## Calculated lattice parameter a and c-axis product of resistivity and mean free path for crystals of space group P4/nmm that contain molybdenum

Using the unnamed code with r2SCAN, lattice parameter a and c-axis product of resistivity and mean free path were calculated for 7 crystals of space group P4/nmm that contain molybdenum. The table gives the results.

<table>
<tr><th>crystal</th><th>a (Å)</th><th>c-axis product of resistivity and mean free path (×10⁻¹⁶ Ω m²)</th></tr>
<tr><td>RuMoN</td><td>2.834</td><td>15.381</td></tr>
<tr><td>MoSiGe</td><td>3.259</td><td>53.269</td></tr>
<tr><td>TaMoN</td><td>3.077</td><td>23.723</td></tr>
<tr><td>TiCuMo</td><td>3.139</td><td>16.002</td></tr>
<tr><td>MoSiAs</td><td>3.455</td><td>15.016</td></tr>
<tr><td>AgMo</td><td>3.254</td><td>10.480</td></tr>
<tr><td>NbMo</td><td>3.212</td><td>7.689</td></tr>
</table>

Between NbMo (7.689 ×10⁻¹⁶ Ω m²) and MoSiGe (53.269 ×10⁻¹⁶ Ω m²) lies the whole spread of c-axis product of resistivity and mean free path in this table. No clear relation between lattice parameter a and c-axis product of resistivity and mean free path shows up in this table. Similar lattice parameter a, different c-axis product of resistivity and mean free path: MoSiGe has 3.259 Å and 53.269 ×10⁻¹⁶ Ω m², AgMo has 3.254 Å and 10.480 ×10⁻¹⁶ Ω m².